Results for point defects in crystals that contain tin: distance to the site's neighbours and change in volume per atom

Below are 16 point defects in crystals that contain tin with their distance to the site's neighbours and change in volume per atom. All values come from AM05 calculations run in VASP 6.6.1.

| crystal | crystal structure | defect | mean distance to neighbours (Å) | change in volume (%) |
|---|---|---|---|---|
| Ge3Sn | P3m1 | 11.1% P | 2.5250 | −1.351 |
| Au5Sn | R32 | Re-doped, cell of 24 atoms | 2.8424 | −1.959 |
| Si3Ge3Sn2 | P3m1 | 8.33% Al, −1.5% biaxial strain in the (0001) plane | 2.4879 | 0.468 |
| Ge4Sn | I-4m2 | 12.5% Sb | 2.7694 | 6.834 |
| SiGe2Sn | P3m1 | Ga-doped, cell of 36 atoms | 2.4966 | −0.007 |
| LaSn3 | Cu3Au type | As-doped, cell of 32 atoms | 3.3012 | −0.937 |
| Si4GeSn | P3m1 | As-doped, cell of 24 atoms | 2.4894 | 0.668 |
| SnTe | rock salt | Ga-doped, cell of 32 atoms | 3.1137 | −0.713 |
| BaSn5 | P6/mmm | 20% Ge | 2.9595 | −4.354 |
| Ge2SnTeSe2 | P3m1 | 25% P | 2.7131 | −5.124 |
| Si3Ge4Sn | Amm2 | Sb-doped, −2% biaxial strain in the (001) plane, cell of 32 atoms | 2.6150 | 0.351 |
| Si2GeSn | P-4m2 | 12.5% Mg, +2% biaxial strain in the (001) plane | 2.5985 | 0.650 |
| Si4Ge7Sn | P3m1 | Sb-doped, cell of 36 atoms | 2.6634 | 2.334 |
| SnC | zinc blende | 12.5% B | 1.8192 | −8.064 |
| ThPdSn | half-Heusler | 25% As | 2.8751 | −2.228 |
| Sn4PbSe5 | I4/mmm | 20% Cl | 3.0700 | 1.578 |

Knowing the change in volume per atom of a crystal in this table says little about its distance to the site's neighbours.